**Films with (001) faces: mean nearest-neighbour distance and work function**

The following table gives calculated values of mean nearest-neighbour distance and work function for 7 films with (001) faces. All calculations used PBEsol and were run in GPAW.

```
crystal        crystal structure                     film  mean nearest-neighbour distance (Å)  work function (eV)
ZrHfCu(001)                    –  11 Å, Hf at the surface                                 2.76                4.10
Y2Al3As2(001)               C2/m                   21.0 Å                                 2.73                3.67
ZrAs2(001)                  Pnma                   13.5 Å                                 2.65                4.28
MoSiGe(001)                    –   8 Å, Ge at the surface                                 2.60                4.46
Zn3AlPt2(001)                  –   7 Å, Al at the surface                                 2.46                4.50
SnC(001)               rock salt                   11.9 Å                                 2.34                4.26
NbC(001)               rock salt                   13.3 Å                                 2.17                3.79
```

Within this set, the mean nearest-neighbour distance does not follow the work function in any clear way. At one end of the mean nearest-neighbour distance range stands ZrHfCu(001) with 2.76 Å. At the other end stands NbC(001) with 2.17 Å.